## Density and elastic constant C12 in crystals of space group P4/mmm that contain phosphorus

Below are density and elastic constant C12 for 14 crystals of space group P4/mmm that contain phosphorus. The values come from PET-OMAD-S calculations run in UPET.

| crystal | density (g/cm³) | C12 (GPa) |
|---|---|---|
| TaNbP2 | 8.80 | 207.6 |
| InPt5P | 17.15 | 207.6 |
| AlPt5P | 16.62 | 202.7 |
| In2Pt8P | 17.56 | 198.1 |
| Cu6AsP | 8.36 | 107.0 |
| Ag6AsP | 9.44 | 93.5 |
| Sc5GaP6 | 3.69 | 91.1 |
| YPbPS | 6.31 | 76.3 |
| Li2PbPN | 5.81 | 51.9 |
| Mg3Cu2P2S | 3.90 | 49.7 |
| Na2Mg3P2S | 2.35 | 35.1 |
| LiCu4As2P | 4.89 | 33.8 |
| Mg2CdPI2Cl | 4.43 | 33.1 |
| Cs2AuPBr6 | 5.29 | 22.4 |

The density ranges from 2.35 g/cm³ for Na2Mg3P2S to 17.56 g/cm³ for In2Pt8P. The table shows a tendency: a higher elastic constant C12 goes mostly with a higher density.

Sc5GaP6 and Cs2AuPBr6 go against this. Sc5GaP6 has the higher elastic constant C12 (91.1 GPa against 22.4 GPa), yet its density is lower: 3.69 g/cm³ against 5.29 g/cm³. Of the crystals listed, 3 contain platinum. For them the density averages 17.11 g/cm³. The remaining crystals average 5.75 g/cm³.